## Table of defect formation energy and outward shift of the neighbours for arsenic vacancies

The table lists the defect formation energy and outward shift of the neighbours of 8 arsenic vacancies. All values were calculated with r2SCAN in VASP 6.6.1.

```
crystal     crystal structure                                       defect  defect formation energy (eV)  mean outward shift of neighbours (Å)
KHgAs                P6_3/mmc                 As vacancy, cell of 23 atoms                           1.5                                -0.068
GaInAsN                  P3m1                 As vacancy, cell of 35 atoms                           2.3                                -0.137
In8As5P3                   Pm   As vacancy (site 2 of 5), cell of 31 atoms                           2.8                                -0.179
CaCo2As2               I4/mmm                 As vacancy, cell of 24 atoms                           3.2                                -0.184
Al3GaAs2P2                 Pm  As vacancy (next to 4 Al), cell of 31 atoms                           4.5                                -0.228
GaIn5As5P                P3m1   As vacancy (site 3 of 5), cell of 35 atoms                           2.8                                -0.278
Al4SbAs2P                P3m1   As vacancy (site 1 of 2), cell of 31 atoms                           4.2                                -0.345
Al3SbAs2                 P3m1   As vacancy (site 4 of 4), cell of 35 atoms                           4.2                                -0.378
```

The outward shift of the neighbours and the defect formation energy tend to move in opposite directions. A larger outward shift of the neighbours mostly goes with a lower defect formation energy. Compare the As vacancy in CaCo2As2 and the As vacancy in GaIn5As5P. The As vacancy in CaCo2As2 has a larger outward shift of the neighbours, -0.184 Å against -0.278 Å. Yet its defect formation energy is higher, 3.2 eV against 2.8 eV. We treat neutral defects only. The energies assume exchange of atoms with the pure elements.